# Current results on density of states near the Fermi level and work function for films with (010) faces

Below are the density of states near the Fermi level and work function for 11 films with (010) faces. I obtained every value from optB88-vdW calculations run in CP2K. I did not relax the structures in this step. They come from an earlier relaxation with PBEsol.

| crystal | crystal structure | film | DOS within 0.2 eV of the Fermi level (states/eV per atom) | work function (eV) |
|---|---|---|---|---|
| TaNb(010) | Cmmm | 18.5 Å | 1.343 | 5.012 |
| Pt2SiGe(010) | P2_1/m | 7.3 Å | 0.382 | 4.941 |
| TiPdSi2(010) | Pmc2_1 | 14.3 Å | 0.571 | 4.771 |
| ReSb4(010) | P-1 | 19.4 Å | 0.428 | 4.635 |
| TaNb3AsP3(010) | Cm | 5.0 Å | 0.638 | 4.606 |
| ZrTiSi4(010) | Amm2 | 3.6 Å | 1.016 | 4.539 |
| SrHfRu4Si4(010) | C2/m | 4.1 Å | 0.811 | 4.361 |
| In2Te(010) | C2/m | 10.9 Å | 0.350 | 4.290 |
| HfTiNb2C4(010) | C2/m | 6.3 Å | 0.491 | 4.078 |
| HfTaSi(010) | Pnma | 5.4 Å | 0.914 | 4.075 |
| Hf2NiCu(010) | Amm2 | 4.8 Å | 0.901 | 3.924 |

Knowing the work function of a crystal here tells me little about its density of states near the Fermi level. TaNb(010) comes out with the largest work function in the table, 5.012 eV, while the smallest work function, 3.924 eV, belongs to Hf2NiCu(010).